Table of band gaps, calculated with PBE in GPAW, covering 13 crystals that contain aluminium. The crystal structures used here come from relaxations done with PBEsol. The mean atomic mass is not a calculated result but follows from the formula.

```json
[
  {"crystal": "Al2Ga2SiO8 (C2/m)", "band gap (eV)": 3.470, "mean atomic mass (u)": 26.9},
  {"crystal": "GaAlN2 (P-6m2)", "band gap (eV)": 1.933, "mean atomic mass (u)": 31.2},
  {"crystal": "ZnAlInO4 (R3m)", "band gap (eV)": 1.823, "mean atomic mass (u)": 38.7},
  {"crystal": "Y2AlGaN4 (P2/m)", "band gap (eV)": 1.088, "mean atomic mass (u)": 41.3},
  {"crystal": "AlGa5P6 (P31m)", "band gap (eV)": 1.539, "mean atomic mass (u)": 46.8},
  {"crystal": "LaAl2BiO6 (Fm-3m)", "band gap (eV)": 2.268, "mean atomic mass (u)": 49.8},
  {"crystal": "Sc6AlHgC2 (P4/mmm)", "band gap (eV)": 0.000, "mean atomic mass (u)": 52.1},
  {"crystal": "Al2Ga2Bi2S9 (Pbam)", "band gap (eV)": 1.253, "mean atomic mass (u)": 60.0},
  {"crystal": "Al5GaIn2As8 (I-4m2)", "band gap (eV)": 0.996, "mean atomic mass (u)": 64.6},
  {"crystal": "AlGaNiPd (P4mm)", "band gap (eV)": 0.000, "mean atomic mass (u)": 65.5},
  {"crystal": "BaAl2Ga2 (I4/mmm)", "band gap (eV)": 0.000, "mean atomic mass (u)": 66.1},
  {"crystal": "Nb3Al7Pt2 (Fmmm)", "band gap (eV)": 0.000, "mean atomic mass (u)": 71.5},
  {"crystal": "AlIn2Sb2P (P3m1)", "band gap (eV)": 0.000, "mean atomic mass (u)": 88.5}
]
```

Most crystals with a larger band gap have a lower mean atomic mass, but the trend is not strict. Compare LaAl2BiO6 with ZnAlInO4: LaAl2BiO6 has the larger band gap (2.268 eV against 1.823 eV) but the higher mean atomic mass (49.8 u against 38.7 u). Mean band gap: 2.520 eV for the 3 crystals that contain oxygen, 0.681 eV for the rest.